## Density and volume per atom across crystals that contain strontium

This table gathers the density and volume per atom of 13 crystals that contain strontium, all computed at the MACE-MPA-0 level with MACE.

```
crystal         structure  density (g/cm³)  volume per atom (Å³)
SrBiSb             P4/nmm            6.356                36.435
SrCuN            P6_3/mmc            5.906                15.480
Sr2FeO3F           P4/nmm            4.833                14.632
BaSrHfNbO6          F-43m            6.878                14.300
Sr7CaHf8O24         Pm-3m            7.234                14.147
SrAl2Cu2O6         I4/mcm            3.892                14.145
SrHfNbPbO6          F-43m            7.785                14.124
KSrZrNbO6           F-43m            4.795                14.088
Sr2ZrNbO6            I4/m            5.418                13.957
Sr2TiTaO6            I4/m            6.458                12.857
SrRu2PbO6            Imm2            7.747                12.710
NaSrLaTi4PbO12      P-42m            5.752                12.128
SrMgTaAlO6          F-43m            5.920                11.664
```

No consistent connection between density and volume per atom can be read from these values. The density of a crystal equals its mean atomic mass divided by its volume per atom. With the mass in u and the volume in Å³, multiplying the quotient by 1.6605 gives the density in g/cm³.